## Gap between filled and empty levels and maximum atomic spin moment of point defects in crystals that contain zirconium

Calculated values, HSE06 in the unnamed code: gap between filled and empty levels and maximum atomic spin moment for 13 point defects in crystals that contain zirconium, one row per crystal. Before these runs, the structures were relaxed with PBE.

| crystal | crystal structure | defect | gap between filled and empty levels (eV) | max. spin moment of an atom (μB) |
|---|---|---|---|---|
| ZrSeF2 | P4/mmm | Nb-doped, cell of 32 atoms | 0.9 | 0.6 |
| Zr2HfTiO8 | Pm | Zr vacancy (site 1 of 2), cell of 23 atoms | 0.1 | 0.9 |
| Ba2ZrSnO6 | Fm-3m | N-doped, cell of 40 atoms | 0.0 | 0.7 |
| ZrCdSeC | P3m1 | Ta-doped, cell of 36 atoms | 0.0 | 0.1 |
| BaZrO3 | I4/mcm | Sc-doped, cell of 30 atoms | 0.0 | 0.1 |
| ZrO2 | P2_1/c | 25% Ta | 0.6 | 0.3 |
| ZrHf3O8 | P1 | Hf vacancy (site 1 of 3), cell of 23 atoms | 0.4 | 0.8 |
| ZrHfTi2O8 | Pmm2 | In-doped, cell of 24 atoms | 0.9 | 0.8 |
| ZrHfSi2O8 | I-4 | Si vacancy (site 2 of 2), cell of 59 atoms | 2.5 | 0.8 |
| ZrZnF6 | Fm-3m | F interstitial, cell of 33 atoms | 2.4 | 0.6 |
| Zr3TiO8 | I-42m | Li interstitial, cell of 25 atoms | 1.0 | 0.7 |
| ZrTi2Pb3O9 | P4mm | Au-doped, cell of 30 atoms | 1.8 | 0.5 |
| ZrTi3O8 | C222 | Ti vacancy (site 2 of 2), cell of 35 atoms | 0.3 | 1.1 |

Sorting by the gap between filled and empty levels does not bring the maximum atomic spin moment into any recognisable order.